## Crystals that contain iron: net spin moment per atom and degree of spin polarisation near the Fermi level

For 9 crystals that contain iron I have put together the net spin moment per atom and degree of spin polarisation near the Fermi level below. None of these numbers are measured. They come from PBEsol calculations run in Quantum ESPRESSO. Unlike the other columns, the mean atomic mass is simply worked out from the formula and is not a computed result.

| crystal | structure | net moment per atom (μB) | degree of spin polarisation (%) | mean atomic mass (u) |
|---|---|---|---|---|
| Li2FeNiO4 | I-4m2 | 0.46 | 40 | 24 |
| FeSi | zinc blende | 0.51 | 71 | 42 |
| Fe3B | Cmcm | 1.40 | 11 | 45 |
| Zn4Fe4CO | Pmmm | 0.99 | 57 | 51 |
| LiFeSe2 | I4_1/amd | 0.67 | 68 | 55 |
| FeCo3 | C2/c | 1.83 | 65 | 58 |
| VFeAs2 | P-3m1 | 0.32 | 31 | 64 |
| V2FeRu | P4/mmm | 0.30 | 43 | 65 |
| Fe2NiPt2 | I4mm | 1.37 | 38 | 112 |

The degree of spin polarisation near the Fermi level is highest for FeSi (71 %) and lowest for Fe3B (11 %). There is no clear pattern linking the degree of spin polarisation near the Fermi level to the mean atomic mass in these data.